Results for crystals of two elements: density and volume per atom

Using the unnamed code with PBE+D4, we computed the density and volume per atom of 10 crystals of two elements. The table gives the values.

| crystal | structure | density (g/cm³) | volume per atom (Å³) |
|---|---|---|---|
| NaB | rock salt | 1.5 | 18.9 |
| NaI | rock salt | 3.8 | 32.9 |
| TiSi2 | Cmcm | 4.2 | 13.9 |
| BaF2 | fluorite | 4.9 | 20.0 |
| InSe | P6_3/mmc | 5.4 | 29.6 |
| MnO | rock salt | 5.5 | 10.6 |
| CoO | R-3m | 6.7 | 9.3 |
| In3Se | Cu3Au type | 6.8 | 26.0 |
| ZrGe | Pnma | 7.3 | 18.6 |
| WSe2 | P6_3/mmc | 9.3 | 20.3 |

The largest volume per atom in the table was found for NaI, at 32.9 Å³. The smallest volume per atom was that of CoO, at 9.3 Å³. The volume per atom did not follow the density in any clear way here. We obtained density as mean atomic mass over volume per atom, taking u and Å³ and multiplying by 1.6605 to get g/cm³. InSe and MnO had nearly the same density (5.4 g/cm³ and 5.5 g/cm³) but clearly different volumes per atom (29.6 Å³ and 10.6 Å³). Taking only the 3 crystals that contain selenium gave a mean volume per atom of 25.3 Å³. The other crystals averaged 17.7 Å³.